For this screening we calculated the band gaps of 8 crystals that contain lithium using PBE as implemented in GPAW, and the results are collected in the table. All calculations start from structures relaxed earlier with PBEsol. One column, the mean atomic mass, is simply worked out from the formula rather than calculated.

| crystal | structure | band gap (eV) | mean atomic mass (u) |
|---|---|---|---|
| LiGaPd2 | Heusler | 0.00 | 72.4 |
| LiLaW2Se8 | I-4 | 0.41 | 95.4 |
| LiGaO2 | Imma | 0.87 | 27.2 |
| Li4LaNbN4 | P2/m | 0.96 | 31.6 |
| LiCoO2 | R-3m | 1.12 | 24.5 |
| Li2TiZnH8 | P-1 | 1.28 | 11.3 |
| LiNbO3 | C2/m | 3.66 | 29.6 |
| LiBO2 | P2_1/c | 5.71 | 12.4 |

On the whole, the mean atomic mass and the band gap run against each other: where the mean atomic mass is higher, the band gap tends to be smaller. Not every crystal fits, though. LiNbO3 has a mean atomic mass of 29.6 u against 24.5 u for LiCoO2, but its band gap, at 3.66 eV, is larger than the 1.12 eV of LiCoO2. At the top of the range, the band gap of LiBO2 is largest, at 5.71 eV. At the bottom sits LiGaPd2, with 0.00 eV. The mean band gap is 2.84 eV among the 4 crystals that contain oxygen and 0.66 eV among the rest.